The table lists Fermi velocity, volume per atom and maximum zone-centre phonon frequency without LO shift for 6 crystals with the rock-salt structure, calculated with rev-vdW-DF2 in CP2K 2026.2.

| crystal | mean Fermi velocity (×10⁵ m/s) | volume per atom (Å³) | max. phonon at Γ, no LO shift (cm⁻¹) |
|---|---|---|---|
| VC | 4.64 | 8.9 | 547 |
| ZnSe | 4.84 | 19.3 | 28 |
| ZrC | 5.66 | 12.9 | 421 |
| NbC | 8.02 | 11.3 | 518 |
| LaSe | 8.05 | 28.4 | 182 |
| ZrN | 10.20 | 12.1 | 494 |

Crystals with a larger volume per atom mostly have a lower maximum zone-centre phonon frequency without LO shift, with some exceptions. LaSe and ZnSe go against this: LaSe has the larger volume per atom (28.4 Å³ against 19.3 Å³) but the higher maximum zone-centre phonon frequency without LO shift (182 cm⁻¹ against 28 cm⁻¹).